Calculated minimum optical phonon frequency, maximum zone-centre phonon frequency without LO shift and volume per atom of crystals that contain copper

For 10 crystals that contain copper, the minimum optical phonon frequency, maximum zone-centre phonon frequency without LO shift and volume per atom come from calculations with SevenNet-0+D3(BJ) in SevenNet. The table collects them.

| crystal | structure | min. optical phonon at Γ (cm⁻¹) | max. phonon at Γ, no LO shift (cm⁻¹) | volume per atom (Å³) |
|---|---|---|---|---|
| Li2CuO2 | Immm | 185.6 | 637.58 | 9.620 |
| AlGaCu2O4 | P-3m1 | 47.8 | 772.13 | 10.528 |
| V4Cu2O11 | C2/m | -25.6 | 952.02 | 11.164 |
| ZrCuMoO6 | P4_2nm | -69.8 | 762.17 | 11.828 |
| Cu2BiSbO4 | P2_1/m | -33.7 | 553.16 | 13.846 |
| BaSrCuO3 | Imm2 | 95.8 | 482.04 | 15.873 |
| Cu2HgGeS4 | I-42m | 40.6 | 355.22 | 19.657 |
| CuAgCl2 | P-4m2 | 28.5 | 234.58 | 22.136 |
| CdCu2SiTe4 | I-42m | 28.5 | 321.81 | 27.170 |
| Cs2Cu2Br3Cl3 | Cm | 28.0 | 222.05 | 27.741 |

Here the volume per atom and the minimum optical phonon frequency seem unrelated. Neither tracks the other in a clear way. At the top of the range in minimum optical phonon frequency is Li2CuO2, with 185.6 cm⁻¹. At the bottom is ZrCuMoO6, with -69.8 cm⁻¹.

The phonon table lists imaginary frequencies as negative numbers. Such a frequency shows that the structure is not stable in this form.